For 7 crystals that contain silver, we calculated the maximum zone-centre phonon frequency without LO shift, mean nearest-neighbour distance and elastic constant C12 using optB88-vdW as implemented in CP2K, and the results are collected here.

```
crystal	max. phonon at Γ, no LO shift (cm⁻¹)	mean nearest-neighbour distance (Å)	C12 (GPa)
LaAg (CsCl type)	98	3.3252	49
YAg (CsCl type)	118	3.1472	56
ScAg (CsCl type)	153	2.9728	70
CdAg (CsCl type)	118	2.9533	72
Sc2AgAu (Heusler)	203	2.9445	84
Ag3P (ReO3 type)	342	2.4263	10
LiAgCl2 (R3m)	358	2.4193	19
```

As a general tendency, the mean nearest-neighbour distance is smaller in crystals whose maximum zone-centre phonon frequency without LO shift is higher. For ScAg and CdAg the pattern is reversed: ScAg leads in maximum zone-centre phonon frequency without LO shift (153 cm⁻¹ against 118 cm⁻¹), yet its mean nearest-neighbour distance is larger (2.9728 Å against 2.9533 Å). Replacing one element by its heavier group neighbours lowers the maximum zone-centre phonon frequency without LO shift each time: ScAg 153 cm⁻¹, YAg 118 cm⁻¹, LaAg 98 cm⁻¹.